Band gap and formation energy across crystals that contain sodium

The table below lists the band gap and formation energy of 8 crystals that contain sodium, calculated with PBEsol in VASP. Unlike the other columns, the mean atomic mass comes from the formula alone, not from the calculations.

| crystal | mean atomic mass (u) | band gap (eV) | formation energy (eV/atom) |
|---|---|---|---|
| Na2Li4InSb (R-3m) | 38.79 | 0.00 | −0.3515 |
| Na4Au3PdPb4 (C222) | 134.84 | 0.00 | −0.2292 |
| NaHgP (P6_3mc) | 84.85 | 0.00 | −0.1944 |
| Na6Se2ClO8F (Fm-3m) | 26.57 | 3.81 | −1.6174 |
| NaCdC12 (P6/mmm) | 19.97 | 0.00 | 0.0566 |
| NaCu4S3 (P4/mmm) | 46.67 | 0.00 | −0.3904 |
| Na5LiSe6 (Amm2) | 49.64 | 0.00 | −0.8068 |
| Na2Li2SO (R-3m) | 17.99 | 1.85 | −1.1409 |

On the whole, the higher the formation energy, the smaller the band gap. Of all the crystals in the table, NaCdC12 has the highest formation energy (0.0566 eV/atom) and Na6Se2ClO8F has the lowest formation energy (−1.6174 eV/atom).